Computed values of ionisation energy and band gap: films that contain selenium

Values of ionisation energy and band gap are given for 7 films that contain selenium. All were calculated with PBE+D4 in CP2K 2026.2.

```
crystal            crystal structure                     film  ionisation energy (eV)  band gap (eV)
Li2In2SeS3(11-20)                  –   8 Å, Se at the surface                    6.28            2.2
Li4SeS(11-20)                   R-3m                    4.2 Å                    5.21            3.2
Cd3Se2S(110)                       –   13 Å, S at the surface                    5.81            1.1
CdSe(10-10)                 wurtzite                   18.7 Å                    5.66            1.0
Bi2SeO2(101)                  I4/mmm                   11.2 Å                    4.64            1.4
Cd2HgSeS2(11-20)                P3m1                    8.4 Å                    5.70            1.3
Cd3TeSe2(110)                      –  13 Å, Te at the surface                    5.24            0.9
```

Sorting the entries by ionisation energy does not bring the band gap into any clear order. Li4SeS(11-20) and Cd3TeSe2(110) have nearly the same ionisation energy (5.21 eV and 5.24 eV), but their band gap differs clearly: 3.2 eV and 0.9 eV. Cd3TeSe2(110) has the smallest band gap in the table, at 0.9 eV. The largest band gap, 3.2 eV, is found for Li4SeS(11-20).